**Computed electron affinity, band gap and ionisation energy for single layers**

The table gives the electron affinity, band gap and ionisation energy calculated for 12 single layers. The calculations were performed with GPAW at the PBEsol level. The structures used here were obtained from a preceding relaxation with PBE.

```
crystal     electron affinity (eV)  band gap (eV)  ionisation energy (eV)
Ti3Se5S                        5.7            0.5                     6.2
MnPO3                          5.4            1.3                     6.7
MoO3                           6.7            1.8                     8.5
MnBi2Te4                       4.2            0.7                     4.8
ZrSeS                          5.4            0.4                     5.8
PbS                            2.9            1.4                     4.3
In2BiSbTe6                     5.2            0.2                     5.3
CdHgBr4                        4.9            2.2                     7.1
BiSbTe3                        4.6            0.7                     5.3
MgCdHg2Br8                     4.9            2.2                     7.1
TaInP2Br2                      5.4            0.4                     5.8
GeS                            3.5            1.7                     5.2
```

In most cases, the electron affinity is larger where the ionisation energy is higher. An exception is found for CdHgBr4 and ZrSeS. The ionisation energy of CdHgBr4 is higher (7.1 eV against 5.8 eV), yet its electron affinity is smaller (4.9 eV against 5.4 eV). Another deviation is observed for MgCdHg2Br8, whose ionisation energy is higher than that of TaInP2Br2 (7.1 eV versus 5.8 eV). Nevertheless, the electron affinity obtained for MgCdHg2Br8, 4.9 eV, is smaller than the 5.4 eV found for TaInP2Br2. The smallest electron affinity is obtained for PbS, with 2.9 eV, and the largest for MoO3, with 6.7 eV. For In2BiSbTe6 and GeS, the ionisation energy is practically identical, at 5.3 eV and 5.2 eV, whereas the electron affinity differs markedly, at 5.2 eV and 3.5 eV.